Table of volume per atom and density for crystals of two elements

For 9 crystals of two elements, we calculated the volume per atom and density with PBE in the unnamed plane-wave code, and the results are gathered in the table below. The mean atomic mass is simply worked out from the formula, so it is not a result of the calculations.

```
crystal  structure  volume per atom (Å³)  mean atomic mass (u)  density (g/cm³)
Al4Co         R-3c                 15.49                  33.4            3.578
Sr2Br       P6/mmm                 49.94                  85.0            2.828
SiC2      P6_3/mmc                  8.42                  17.4            3.427
ZnO           Fdd2                 11.21                  40.7            6.027
CdS             P1                 26.04                  72.2            4.606
TiAl3           P1                 16.20                  32.2            3.301
BaBi         Fd-3m                 38.35                 173.2            7.498
Cs2Y        P6/mmm                 64.16                 118.2            3.060
TiGe2         Fddd                 16.16                  64.4            6.615
```

There is a general tendency for the volume per atom to be larger in crystals whose mean atomic mass is higher. Not every pair follows this. Although ZnO has a higher mean atomic mass than TiAl3 (40.7 u against 32.2 u), its volume per atom is smaller (11.21 Å³ against 16.20 Å³).

We should remember that volumes from PBE tend to be slightly too large, which makes the densities slightly too low.